Below are the mean nearest-neighbour distance and lattice parameter c of 6 crystals of space group P-4m2. They come from revPBE calculations in Quantum ESPRESSO. The mean atomic mass follows directly from the composition. It is not computed.

```
crystal	mean nearest-neighbour distance (Å)	c (Å)	mean atomic mass (u)
B2AsN	1.79	4.3108	27.64
Si2GeC	2.09	5.1510	35.20
Ge3C	2.20	5.3163	57.48
GaAlP2	2.39	5.5275	39.66
SiGe3	2.46	5.7060	61.49
GeSn2C	2.40	5.7870	80.52
```

A trend links the two properties. When the lattice parameter c is larger, the mean nearest-neighbour distance is usually larger as well. Compare GeSn2C with SiGe3. The lattice parameter c of GeSn2C is larger, at 5.7870 Å against 5.7060 Å. But its mean nearest-neighbour distance is smaller, at 2.40 Å against 2.46 Å.